For 12 films with (110) faces that contain ruthenium, the work function, density of states near the Fermi level and surface energy were calculated with r2SCAN, using VASP 6.6.1. The results are collected in the following table.

```
crystal           crystal structure    film  work function (eV)  DOS within 0.2 eV of the Fermi level (states/eV per atom)  surface energy (J/m²)
TiNbAl2Ru(110)                 I4mm   6.5 Å                 4.2                                                      0.538                   1.90
Ru(110)                         fcc   8.0 Å                 4.3                                                      1.070                   2.92
TiTaRu2(110)                 P4/mmm   4.3 Å                 4.4                                                      0.762                   2.36
TiAlRu2(110)                 P4/mmm   4.3 Å                 4.5                                                      1.097                   2.61
Ta3Ru(110)                   P4/mmm   9.0 Å                 4.6                                                      0.912                   2.87
Al3Ru2(110)                  I4/mmm   8.7 Å                 4.6                                                      0.427                   2.21
VRu(110)                  CsCl type  16.8 Å                 4.6                                                      1.329                   2.43
AlRu(110)                 CsCl type  16.8 Å                 4.8                                                      0.828                   2.47
Al5CoRu4(110)                P4/mmm   8.3 Å                 4.8                                                      0.877                   2.44
Al5Ni2PtRu2(110)             P4/mmm   8.5 Å                 4.8                                                      0.438                   1.84
IrRuSi2(110)                 P4/mmm  19.0 Å                 4.8                                                      0.400                   0.54
NiRu(110)                    P4/mmm  10.9 Å                 4.9                                                      1.384                   2.80
```

The values of the density of states near the Fermi level spanned the range between IrRuSi2(110), with 0.400 states/eV per atom, and NiRu(110), with 1.384 states/eV per atom. In most cases, a crystal with a higher density of states near the Fermi level than another also had a higher surface energy. An exception was found in VRu(110) and Ta3Ru(110). Although the density of states near the Fermi level was higher for VRu(110) (1.329 states/eV per atom) than for Ta3Ru(110) (0.912 states/eV per atom), the surface energy of VRu(110) was lower: 2.43 J/m² against 2.87 J/m².